# Effective electron mass, band gap and effective hole mass of crystals of two elements

All the values in the table below come from calculations, not measurements: HLE17 in VASP was used to work out the effective electron mass, band gap and effective hole mass of 7 crystals of two elements. These calculations start from crystal structures that had been relaxed with another method, namely HSE06.

| crystal | structure | electron mass (mₑ) | band gap (eV) | hole mass (mₑ) |
|---|---|---|---|---|
| Ta2O5 | C2/m | 0.8 | 3.315 | 1.450 |
| AlN | wurtzite | 0.3 | 4.876 | 0.750 |
| PbSe | rock salt | 0.2 | 1.170 | 0.200 |
| BeTe | zinc blende | 0.4 | 3.161 | 0.344 |
| CaO | rock salt | 0.7 | 4.509 | 1.035 |
| ZnTe | P6_422 | 0.1 | 0.880 | 0.191 |
| PbTe | rock salt | 0.2 | 1.411 | 0.176 |

The band gap and the effective hole mass tend to rise together in this table, although not without exception. Compared with Ta2O5, AlN has the larger band gap (4.876 eV against 3.315 eV), yet its effective hole mass of 0.750 mₑ is smaller than the 1.450 mₑ of Ta2O5.

If we pick out the 3 crystals that contain tellurium, their average band gap is 1.817 eV. For the others, it is 3.468 eV. Of the crystals in the table, AlN has the largest band gap, at 4.876 eV, and ZnTe has the smallest, at 0.880 eV.